## Calculated distance to the site's neighbours and density of states near the Fermi level of point defects in crystals that contain tantalum

Calculations with r2SCAN in VASP 6.6.1 yield the distance to the site's neighbours and density of states near the Fermi level of 15 point defects in crystals that contain tantalum, which the table collects.

```
crystal      crystal structure                     defect  mean distance to neighbours (Å)  DOS within 0.4 eV of the Fermi level (states/eV per atom)
TaHg3               Cu3Au type                   4.17% Pb                            3.083                                                       0.32
TaMoN                   P4/nmm                     25% As                            2.846                                                       0.39
Ta2NbW5                   P2/m                     25% Hf                            2.818                                                       0.65
TiTa2Nb3N6                P3m1                   16.7% Cl                            2.679                                                       0.35
Hf3Ti4TaSi8                 Pm                   6.25% Al                            2.650                                                       0.37
Zr3Ta4C7                  C2/m                    4.76% P                            2.456                                                       0.28
ZrTa2C3                   Pmmn                    8.33% N                            2.305                                                       0.27
HfTa2C3                 I4/mmm                     20% Zr                            2.288                                                       0.28
Ta3Nb2C5                I4/mmm                      20% B                            2.263                                                       0.32
TaNbCN                    P3m1  B-doped, cell of 36 atoms                            2.261                                                       0.53
Ta4NbVC4                  C2/m                     25% Zr                            2.260                                                       0.28
Ta2NbN3                   Amm2  O-doped, cell of 30 atoms                            2.257                                                       0.09
ZrTa3C4                   C2/m                    8.33% W                            2.254                                                       0.29
TaWCN                     Pmm2                     25% Nb                            2.244                                                       0.09
Ta5B6                     Cmmm                    16.7% N                            2.149                                                       0.26
```

Of the crystals in the table, TaHg3 with 4.17% Pb has the largest distance to the site's neighbours, 3.083 Å, and Ta5B6 with 16.7% N the smallest distance to the site's neighbours, 2.149 Å. A higher density of states near the Fermi level is, for the most part, accompanied by a larger distance to the site's neighbours. Compare B-doped TaNbCN and TaHg3 with 4.17% Pb: the first has the higher density of states near the Fermi level, 0.53 states/eV per atom against 0.32 states/eV per atom, but its distance to the site's neighbours is smaller, 2.261 Å against 3.083 Å. Among the crystals, 8 contain carbon. Their distances to the site's neighbours average 2.291 Å, those of the others 2.640 Å.